Distance to the site's neighbours, change in volume per atom and density of states near the Fermi level of point defects in crystals that contain germanium

Here we give calculated distance to the site's neighbours, change in volume per atom and density of states near the Fermi level for 6 point defects in crystals that contain germanium. All values come from LDA runs in CP2K.

```
crystal   crystal structure                      defect  mean distance to neighbours (Å)  change in volume (%)  DOS within 0.4 eV of the Fermi level (states/eV per atom)
GeSeS                 P-3m1                    4.17% In                            2.657                   0.6                                                       0.23
GeSn                     Pm                       25% P                            2.488                  −1.8                                                       0.19
Ge                  diamond  As-doped, cell of 32 atoms                            2.482                   0.7                                                       0.19
Si4Ge3Sn               P3m1                    6.25% Al                            2.409                   0.7                                                       0.09
Si2GeC                  R3m                      25% Sb                            2.215                  16.3                                                       0.25
Si4GeC3               P-43m                      25% Ga                            2.124                   2.5                                                       0.23
```

Across the table, change in volume per atom and distance to the site's neighbours mostly move in opposite directions, a larger change in volume per atom usually meaning a smaller distance to the site's neighbours. Compare GeSeS with 4.17% In and GeSn with 25% P: GeSeS with 4.17% In has the larger change in volume per atom, 0.6 % against −1.8 %, yet its distance to the site's neighbours of 2.657 Å is larger than the 2.488 Å found for GeSn with 25% P. The largest distance to the site's neighbours in the table belongs to GeSeS with 4.17% In (2.657 Å), the smallest to Si4GeC3 with 25% Ga (2.124 Å). For the 3 crystals that contain silicon, the mean distance to the site's neighbours is 2.249 Å, compared with 2.542 Å for all other entries.